## The electron affinity, minimum direct gap and ionisation energy of films with (11-20) faces that contain arsenic

We calculated the electron affinity, minimum direct gap and ionisation energy of 9 films with (11-20) faces that contain arsenic using HSEsol as implemented in VASP. The table below collects the values. The structures used here had first been relaxed with PBEsol.

| crystal | crystal structure | film | electron affinity (eV) | minimum direct gap (eV) | ionisation energy (eV) |
|---|---|---|---|---|---|
| Ga4InSbAs4(11-20) | R3m | 6.2 Å | 4.608 | 0.928 | 5.3 |
| AlIn2Sb2As(11-20) | P3m1 | 6.6 Å | 4.568 | 0.988 | 5.3 |
| In3As2P(11-20) | P3m1 | 6.4 Å | 4.486 | 1.354 | 5.4 |
| AlGaInAs3(11-20) | P3m1 | 10.3 Å | 4.159 | 1.752 | 5.5 |
| AlGa2SbAs2(11-20) | P3m1 | 8.3 Å | 3.962 | 1.795 | 5.4 |
| Al2AsP(11-20) | R3m | 11.8 Å | 4.305 | 2.148 | 6.0 |
| Al3In2As2P3(11-20) | R3m | 8.1 Å | 3.985 | 2.249 | 5.9 |
| Ga3SbAsP(11-20) | P3m1 | 4.1 Å | 3.572 | 2.308 | 5.7 |
| NaBeAs(11-20) | P6_3/mmc | 3.8 Å | 2.422 | 2.432 | 4.7 |

Broadly, the crystals with the larger electron affinities were those with the smaller minimum direct gaps. One exception was Al2AsP(11-20) compared with AlGaInAs3(11-20). Its electron affinity was larger, at 4.305 eV versus 4.159 eV, but its minimum direct gap, at 2.148 eV, was larger than the 1.752 eV of AlGaInAs3(11-20). Among the 5 crystals that contain indium, the electron affinity averaged 4.361 eV, against 3.565 eV among the rest. The largest electron affinity belonged to Ga4InSbAs4(11-20) (4.608 eV), the smallest to NaBeAs(11-20) (2.422 eV).